## Computed band gap and ionisation energy of films that contain lithium

This memo covers 9 films that contain lithium. For each one the table gives band gap and ionisation energy, as calculated with HSE06 in VASP. The crystal structures had been relaxed beforehand with PBEsol.

```
crystal         crystal structure                     film  band gap (eV)  ionisation energy (eV)
Li3Bi(0001)              P6_3/mmc                    8.5 Å           1.42                    3.30
LiScTe2(11-20)                R3m                    6.9 Å           1.96                    5.72
Li9AgO5(311)                    –  14 Å, Ag at the surface           2.07                    5.07
LiAg2Br3(100)                Cmmm                    8.4 Å           2.36                    5.87
LiAlS2(11-20)                 R3m                   11.3 Å           3.22                    6.63
LiTeH(110)                 Pmc2_1                    7.4 Å           3.71                    5.69
LiH(110)                rock salt                    5.6 Å           4.22                    5.15
LiNbO3(11-20)                 R3c                   10.3 Å           4.49                    8.00
Li2BrCl(11-20)               P3m1                   12.0 Å           6.50                    8.08
```

In most cases a larger band gap goes along with a higher ionisation energy. Compare LiH(110) with LiAg2Br3(100): LiH(110) has the larger band gap, 4.22 eV against 2.36 eV, and still its ionisation energy is lower, 5.15 eV against 5.87 eV. The ionisation energy is highest for Li2BrCl(11-20), at 8.08 eV, and lowest for Li3Bi(0001), at 3.30 eV.